**Calculated electron affinity, ionisation energy and minimum direct gap of films with (11-20) faces**

This table covers 8 films with (11-20) faces. Their electron affinity, ionisation energy and minimum direct gap were calculated with HSE06@PBE using GPAW 26.7.0. The crystal structures had been relaxed with PBE before these calculations.

| crystal | crystal structure | film | electron affinity (eV) | ionisation energy (eV) | minimum direct gap (eV) |
|---|---|---|---|---|---|
| Li3P(11-20) | P6_3/mmc | 10.6 Å | 3.011 | 4.630 | 1.619 |
| SiGe(11-20) | wurtzite | 3.9 Å, H-capped | 2.262 | 5.946 | 4.025 |
| KYS2(11-20) | R-3m | 4.0 Å | 1.953 | 6.040 | 4.088 |
| Al2GaP3(11-20) | P3m1 | 7.8 Å | 4.009 | 6.113 | 2.312 |
| ZnHgS2(11-20) | P3m1 | 6.0 Å | 4.006 | 6.707 | 2.701 |
| Zn2SeS(11-20) | R3m | 3.9 Å | 3.111 | 6.759 | 3.648 |
| CdS(11-20) | wurtzite | 4.2 Å | 3.623 | 6.855 | 3.232 |
| ZnS(11-20) | P6_3mc | 3.8 Å | 2.964 | 7.083 | 4.119 |

ZnS(11-20) shows the largest minimum direct gap in the table (4.119 eV), while Li3P(11-20) shows the smallest (1.619 eV). In most cases, a crystal whose electron affinity is larger has a smaller minimum direct gap. Compared with Li3P(11-20), ZnHgS2(11-20) has a larger electron affinity, 4.006 eV against 3.011 eV. Even so, its minimum direct gap of 2.701 eV is larger than that of Li3P(11-20), 1.619 eV. Li3P(11-20) and ZnS(11-20) have nearly the same electron affinity, 3.011 eV and 2.964 eV, but clearly different minimum direct gaps, 1.619 eV and 4.119 eV. Split by whether they contain sulfur, the crystals give mean minimum direct gaps of 3.558 eV for the 5 that do and 2.652 eV for the others.